Computed effective electron mass and band gap, crystals that contain indium

The effective electron mass and band gap shown here were calculated for 10 crystals that contain indium with FLEUR at the PBEsol level. Before these calculations, the structures were relaxed with r2SCAN. The mean atomic mass is not a calculated result. It follows from the chemical formula. With PBEsol, calculated band gaps usually come out smaller than in experiment. The calculations say nothing about whether all of these crystals can be prepared. A number of them are purely hypothetical so far.

```
crystal     structure  mean atomic mass (u)  electron mass (mₑ)  band gap (eV)
MgZnIn4O8       F-43m                  48.4                0.21          1.581
LiInO2       I4_1/amd                  38.4                0.29          1.900
ScInN2       I4_1/amd                  46.9                0.20          1.434
Y3In4N7          C2/m                  58.9                0.15          1.116
Sc3Ga2InN6         C2                  39.4                0.53          1.544
Sc4InN5          Immm                  36.5                0.30          0.543
In2TeS4          I4/m                  69.4                0.30          1.406
Al2InAsP2        P3m1                  50.9                0.34          1.280
AlInO3         I4/mcm                  38.0                0.22          0.863
YInCd2O5     P6_3/mmc                  56.5                0.21          0.974
```

The table shows no clear relation between mean atomic mass and band gap. The band gap ranges from 0.543 eV for Sc4InN5 to 1.900 eV for LiInO2.